## Crystals of space group P4/mmm: maximum zone-centre phonon frequency without LO shift, transverse speed of sound and Poisson's ratio

The table below gives maximum zone-centre phonon frequency without LO shift, transverse speed of sound and Poisson's ratio for 8 crystals of space group P4/mmm, calculated with SevenNet-l3i5 using SevenNet 0.13.0.

```json
[
  {"crystal": "Sr2NbAlO6", "max. phonon at Γ, no LO shift (cm⁻¹)": 733.1, "transverse speed of sound (km/s)": 4.322, "Poisson's ratio": 0.2498},
  {"crystal": "Mn6GeSn", "max. phonon at Γ, no LO shift (cm⁻¹)": 269.4, "transverse speed of sound (km/s)": 2.727, "Poisson's ratio": 0.2566},
  {"crystal": "Al2CoRu", "max. phonon at Γ, no LO shift (cm⁻¹)": 347.4, "transverse speed of sound (km/s)": 3.428, "Poisson's ratio": 0.3146},
  {"crystal": "Mg2ZrTiO6", "max. phonon at Γ, no LO shift (cm⁻¹)": 886.5, "transverse speed of sound (km/s)": 4.280, "Poisson's ratio": 0.3232},
  {"crystal": "KLaNb2O6", "max. phonon at Γ, no LO shift (cm⁻¹)": 628.9, "transverse speed of sound (km/s)": 3.442, "Poisson's ratio": 0.3246},
  {"crystal": "NaNb4O5F", "max. phonon at Γ, no LO shift (cm⁻¹)": 605.4, "transverse speed of sound (km/s)": 3.198, "Poisson's ratio": 0.3300},
  {"crystal": "HfFe2W", "max. phonon at Γ, no LO shift (cm⁻¹)": 213.9, "transverse speed of sound (km/s)": 1.774, "Poisson's ratio": 0.3968},
  {"crystal": "NiRuGe2", "max. phonon at Γ, no LO shift (cm⁻¹)": 198.0, "transverse speed of sound (km/s)": 1.502, "Poisson's ratio": 0.4379}
]
```

The transverse speed of sound and the Poisson's ratio mostly move in opposite directions: a higher transverse speed of sound usually comes with a lower Poisson's ratio. KLaNb2O6 and Mn6GeSn are an example where the tendency fails: the transverse speed of sound of KLaNb2O6 is higher (3.442 km/s against 2.727 km/s), and still its Poisson's ratio, 0.3246, is higher than the 0.2566 found for Mn6GeSn. The Poisson's ratio ranges from 0.2498 for Sr2NbAlO6 to 0.4379 for NiRuGe2.